### Calculated volume per atom, minimum direct gap and density of crystals of three elements

The table reports volume per atom, minimum direct gap and density for 10 crystals of three elements. These values were not measured but calculated, with PBEsol in ABINIT 10.8.3. No calculation is required for the mean atomic mass, which is determined by the formula.

| crystal | structure | volume per atom (Å³) | mean atomic mass (u) | minimum direct gap (eV) | density (g/cm³) |
|---|---|---|---|---|---|
| GaPO4 | I-4 | 15.04 | 27 | 5.1 | 3.03 |
| AlBN2 | Pmn2_1 | 8.00 | 16 | 4.5 | 3.42 |
| LiScO2 | P4_12_12 | 12.72 | 21 | 4.3 | 2.74 |
| TaAlO4 | P2/c | 9.99 | 45 | 4.0 | 7.53 |
| HgAl2Se4 | I-4 | 25.30 | 81 | 1.5 | 5.35 |
| Rb2PtC2 | P-3m1 | 25.71 | 78 | 1.0 | 5.04 |
| Y5GaN6 | P-6m2 | 15.99 | 50 | 1.0 | 5.18 |
| Al2BP3 | Imm2 | 17.21 | 26 | 1.0 | 2.54 |
| AgGaS2 | I-42d | 21.02 | 60 | 0.9 | 4.77 |
| YAl5N6 | P4/mmm | 9.63 | 26 | 0.5 | 4.43 |

The density is highest for TaAlO4 (7.53 g/cm³) and lowest for Al2BP3 (2.54 g/cm³). Crystals with a higher density tend to have a higher mean atomic mass as well. Counter to the trend, TaAlO4 shows a mean atomic mass of 45 u, which is lower than the 78 u found for Rb2PtC2, even though TaAlO4 has the higher density (7.53 g/cm³ against 5.04 g/cm³). Despite heavier atoms, Rb2PtC2 is the less dense of the two. The reason is the volume per atom, which is 25.71 Å³ for Rb2PtC2 and only 9.99 Å³ for TaAlO4.